What follows are the calculated maximum atomic spin moment and gap between filled and empty levels of 8 point defects in crystals that contain magnesium. The method was PBEsol0, and the program was VASP 6.6.1. These calculations start from structures relaxed with PBEsol.

| crystal | crystal structure | defect | max. spin moment of an atom (μB) | gap between filled and empty levels (eV) |
|---|---|---|---|---|
| MgV2O6 | C2/m | 16.7% N | 0.61 | 3.178 |
| BaSrMgTeO6 | F-43m | 8.33% N | 0.58 | 2.513 |
| MgZnSi2N4 | Pc | C-doped, cell of 32 atoms | 0.35 | 2.654 |
| Mg3CdO4 | P4/mmm | Fe-doped, −2% biaxial strain in the (001) plane, cell of 32 atoms | 3.67 | 2.749 |
| MgO | rock salt | P-doped, cell of 32 atoms | 0.33 | 0.000 |
| Mg3ZnO4 | R-3m | Zn vacancy, cell of 31 atoms | 0.25 | 0.000 |
| CaMgO2 | R-3m | Mg vacancy, cell of 27 atoms | 0.26 | 0.000 |
| MgZn2O3 | P3m1 | Mn-doped, cell of 36 atoms | 4.47 | 2.622 |

As a rule, the gap between filled and empty levels is larger where the maximum atomic spin moment is larger. Mn-doped MgZn2O3 and MgV2O6 with 16.7% N break the pattern. The maximum atomic spin moment of Mn-doped MgZn2O3, 4.47 μB, is larger than the 0.61 μB of MgV2O6 with 16.7% N. Even so, its gap between filled and empty levels is smaller: 2.622 eV against 3.178 eV.